Calculated elastic constant C11, elastic constant C13, volume per atom and elastic constant C33 of crystals that contain zinc

For 8 crystals that contain zinc, the elastic constant C11, elastic constant C13, volume per atom and elastic constant C33 were calculated with SevenNet-l3i5 using SevenNet. The results are collected in the following table.

| crystal | structure | C11 (GPa) | C13 (GPa) | volume per atom (Å³) | C33 (GPa) |
|---|---|---|---|---|---|
| Zn4HgTe2Se3 | R3m | 71.64 | 30.7 | 27.3 | 87.74 |
| Sc2ZnSi | P4/mmm | 88.79 | 74.3 | 17.8 | 107.73 |
| HfZnIn2O6 | R-3 | 230.44 | 77.0 | 13.0 | 191.57 |
| Zn2Ge2C3 | R3m | 204.70 | 49.8 | 12.5 | 204.75 |
| HfZnO3 | R-3 | 260.93 | 80.6 | 11.9 | 180.62 |
| Ta2ZnO6 | P4_2/mnm | 235.29 | 138.0 | 11.9 | 337.80 |
| Mn2ZnNi4Si | R-3m | 239.01 | 92.3 | 11.7 | 251.75 |
| ZnIn2SiO6 | R-3 | 281.14 | 58.3 | 10.8 | 233.53 |

Crystals with a higher elastic constant C11 tend to have a smaller volume per atom. The tendency does not hold for HfZnIn2O6 and Zn2Ge2C3. Although the elastic constant C11 of HfZnIn2O6 is higher (230.44 GPa, compared with 204.70 GPa), its volume per atom of 13.0 Å³ is larger than the 12.5 Å³ of Zn2Ge2C3. Taking the 4 crystals that contain oxygen as a group gives a mean volume per atom of 11.9 Å³, compared with 17.3 Å³ for the rest of the table.